For 20 crystals of space group R3 that contain oxygen, the shear modulus, effective electron mass, bulk modulus and Poisson's ratio were calculated with PBE in the unnamed plane-wave code. The results are listed in the table below.

| crystal | shear modulus (GPa) | electron mass (mₑ) | bulk modulus (GPa) | Poisson's ratio |
|---|---|---|---|---|
| ZnCdGe2O6 | 42.93 | 0.220 | 90 | 0.2940 |
| NaLiTaNbO6 | 54.31 | 1.449 | 101 | 0.2717 |
| AlGaBi2O6 | 48.20 | 0.519 | 110 | 0.3096 |
| Zr4Te3SO4 | 38.36 | 1.270 | 111 | 0.3451 |
| MgGeSn2O6 | 44.67 | 0.796 | 118 | 0.3320 |
| Zn2SiSnO6 | 34.08 | 0.243 | 123 | 0.3732 |
| ZnCdSn2O6 | 35.64 | 0.167 | 126 | 0.3703 |
| Ti2ZnGeO6 | 31.43 | 1.816 | 133 | 0.3901 |
| Li2TaSbO6 | 100.85 | 0.681 | 136 | 0.2021 |
| LaScAlBiO6 | 46.44 | 1.784 | 141 | 0.3519 |
| Mg2HfSiO6 | 88.27 | 0.542 | 152 | 0.2570 |
| ScIn3O6 | 63.06 | 0.263 | 156 | 0.3220 |
| YGa3O6 | 62.72 | 0.279 | 160 | 0.3262 |
| AlGa3In4O12 | 72.78 | 0.191 | 160 | 0.3026 |
| MgZnSiGeO6 | 84.95 | 0.325 | 172 | 0.2882 |
| ScAl2InO6 | 95.26 | 0.405 | 174 | 0.2680 |
| Zn4SiGeSn2O12 | 87.75 | 0.208 | 188 | 0.2979 |
| LuAl3O6 | 100.29 | 0.376 | 188 | 0.2734 |
| Al3InO6 | 108.38 | 0.348 | 200 | 0.2705 |
| ScAl3O6 | 113.78 | 2.608 | 206 | 0.2672 |

ScAl3O6 has the largest effective electron mass in the table (2.608 mₑ). The smallest effective electron mass is found for ZnCdSn2O6 (0.167 mₑ). In this set of crystals, Poisson's ratio and effective electron mass appear to be unrelated. Among the 4 crystals that contain scandium, the effective electron mass averages 1.265 mₑ, and among the others it averages 0.589 mₑ. The Poisson's ratio hardly differs between ScAl2InO6 and ScAl3O6, 0.2680 against 0.2672, whereas the effective electron mass differs clearly, 0.405 mₑ against 2.608 mₑ.